The table lists 14 tellurium vacancies in crystals that contain tellurium together with their defect formation energy, outward shift of the neighbours and maximum shift of a host atom, as calculated with MACE-MPA-0+D3(BJ) in MACE.

```
crystal       crystal structure                                                                               defect  defect formation energy (eV)  mean outward shift of neighbours (Å)  max. shift of a host atom (Å)
HfGeTe4                  Cmc2_1                                           Te vacancy (site 2 of 4), cell of 35 atoms                           0.9                                 −0.41                           1.49
ThTe2I2                    C2/m                                           Te vacancy (site 2 of 2), cell of 29 atoms                           0.8                                 −1.82                           1.82
WMoTe2S2                  P-6m2                                                         Te vacancy, cell of 23 atoms                           1.7                                 −0.08                           0.12
Zn6Te2Se3S                 P3m1                                           Te vacancy (site 1 of 2), cell of 35 atoms                           2.7                                 −0.26                           0.81
ZrHf3Te3Se5                  Pm                                           Te vacancy (site 2 of 3), cell of 23 atoms                           2.6                                  0.10                           0.13
BiSb3Te6                    R3m                                           Te vacancy (site 4 of 6), cell of 29 atoms                           1.4                                 −0.05                           0.14
GaInTeSe                    R3m                 Te vacancy, +1% biaxial strain in the (0001) plane, cell of 27 atoms                           1.4                                 −0.46                           0.54
Cd2TeSe                     R3m                                           Te vacancy (site 2 of 2), cell of 31 atoms                           2.3                                 −0.19                           1.22
Bi4Te3                     R-3m                                           Te vacancy (3-fold site), cell of 27 atoms                           1.6                                 −0.49                           0.50
Te                           C2  Te vacancy (site 1 of 2), −2% biaxial strain in the (11-20) plane, cell of 23 atoms                           0.6                                 −0.09                           0.19
WMo3Te2Se3S3                 Pm                                  Te vacancy (next to 1 Mo and 2 W), cell of 23 atoms                           2.1                                 −0.13                           0.19
Zn2TeS                      R3m                                                         Te vacancy, cell of 27 atoms                           2.3                                 −0.41                           0.78
Mo2Te2SeS                  P3m1                                           Te vacancy (site 2 of 2), cell of 23 atoms                           2.1                                 −0.05                           0.06
BiSb5Te9                     Cm                                           Te vacancy (site 4 of 9), cell of 29 atoms                           1.5                                 −0.04                           0.17
```

The Te vacancy in ZrHf3Te3Se5 comes out on top for outward shift of the neighbours with 0.10 Å, while the Te vacancy in ThTe2I2 sits at the bottom with −1.82 Å. On the whole, the maximum shift of a host atom goes down as the outward shift of the neighbours goes up, although some crystals may not fit the trend. The trend does not hold for the Te vacancy in Cd2TeSe compared with the Te vacancy in Bi4Te3. With −0.19 Å against −0.49 Å, the Te vacancy in Cd2TeSe has the larger outward shift of the neighbours, but its maximum shift of a host atom of 1.22 Å is larger than that of the Te vacancy in Bi4Te3, which is 0.50 Å.

For these defects, which are neutral, the energies assume atoms are exchanged with the pure elements.